For 10 crystals that contain indium, the table reports the formation energy, band gap and density. All entries come from LDA calculations that we run in CP2K 2026.2.

| crystal | formation energy (eV/atom) | band gap (eV) | density (g/cm³) |
|---|---|---|---|
| InTlSb4 (P6/mmm) | 0.09 | 0.00 | 8.3 |
| In3BN4 (P-43m) | -0.26 | 0.00 | 7.0 |
| InB2As3 (P-3m1) | 0.26 | 0.00 | 6.0 |
| YInTeSe (R3m) | -1.16 | 0.00 | 5.9 |
| Y2GaInO6 (P-6m2) | -2.94 | 2.33 | 5.9 |
| GaIn3Sb4 (P-43m) | -0.11 | 0.00 | 5.8 |
| In6AsP5 (C222) | -0.22 | 0.35 | 5.0 |
| InSb3S6 (R3m) | -0.41 | 0.27 | 5.0 |
| AlIn3As2P2 (Cmm2) | -0.29 | 0.62 | 4.9 |
| Al2GaInP4 (Pmm2) | -0.47 | 1.41 | 3.6 |

A higher density mostly goes with a smaller band gap in this set. One exception is Y2GaInO6: its density is higher than that of In6AsP5 (5.9 g/cm³ against 5.0 g/cm³), yet its band gap is larger (2.33 eV against 0.35 eV). With almost equal density, 6.0 g/cm³ for InB2As3 and 5.9 g/cm³ for Y2GaInO6, the two crystals still differ clearly in band gap: 0.00 eV against 2.33 eV.

These calculations do not show whether all of these crystals can be made, and some of them exist only on paper.